For 14 crystals of three elements, the table reports band gaps as obtained from calculations with B3LYP. These calculations were carried out in VASP 6.6.1. All calculations start from structures that had been relaxed with r2SCAN. The mean atomic mass requires no calculation beyond the formula of each crystal.

```json
[
  {"crystal": "Ta2MoO8", "structure": "Cmm2", "mean atomic mass (u)": 53.3, "band gap (eV)": 2.78},
  {"crystal": "Zn3CdSe4", "structure": "P-4m2", "mean atomic mass (u)": 78.1, "band gap (eV)": 2.28},
  {"crystal": "YNbO4", "structure": "P-4m2", "mean atomic mass (u)": 41.0, "band gap (eV)": 3.48},
  {"crystal": "Zn3CdO4", "structure": "P-4m2", "mean atomic mass (u)": 46.6, "band gap (eV)": 2.18},
  {"crystal": "SiCO4", "structure": "P2_1", "mean atomic mass (u)": 17.3, "band gap (eV)": 8.88},
  {"crystal": "NaCoO2", "structure": "R-3m", "mean atomic mass (u)": 28.5, "band gap (eV)": 4.17},
  {"crystal": "RbO3F", "structure": "R3m", "mean atomic mass (u)": 30.5, "band gap (eV)": 4.47},
  {"crystal": "Sc2Sn2O7", "structure": "C2/m", "mean atomic mass (u)": 39.9, "band gap (eV)": 4.85},
  {"crystal": "Al3As2P", "structure": "Imm2", "mean atomic mass (u)": 43.6, "band gap (eV)": 2.78},
  {"crystal": "Si2SnO6", "structure": "C2/c", "mean atomic mass (u)": 30.1, "band gap (eV)": 5.48},
  {"crystal": "TiSiO4", "structure": "Cmc2_1", "mean atomic mass (u)": 23.3, "band gap (eV)": 6.05},
  {"crystal": "SiGeO4", "structure": "P2_1", "mean atomic mass (u)": 27.5, "band gap (eV)": 6.66},
  {"crystal": "CsK3F4", "structure": "Pm-3m", "mean atomic mass (u)": 40.8, "band gap (eV)": 7.18},
  {"crystal": "ScGaN2", "structure": "Cm", "mean atomic mass (u)": 35.7, "band gap (eV)": 2.42}
]
```

At 8.88 eV, the band gap of SiCO4 is the largest in the set. At 2.18 eV, that of Zn3CdO4 is the smallest. Where the mean atomic mass is higher, the band gap is usually smaller. A counterexample is found in CsK3F4 and NaCoO2. With 40.8 u against 28.5 u, CsK3F4 has the higher mean atomic mass. With 7.18 eV against 4.17 eV, its band gap is still larger than that of NaCoO2. A further exception is YNbO4, which has a higher mean atomic mass than ScGaN2 (41.0 u against 35.7 u). Its band gap, however, is larger, at 3.48 eV against 2.42 eV. YNbO4 and CsK3F4 have nearly the same mean atomic mass, 41.0 u and 40.8 u. Their band gaps differ clearly, at 3.48 eV and 7.18 eV. A mean band gap of 6.77 eV is found for the 4 crystals that contain silicon. The other crystals give a mean of 3.66 eV.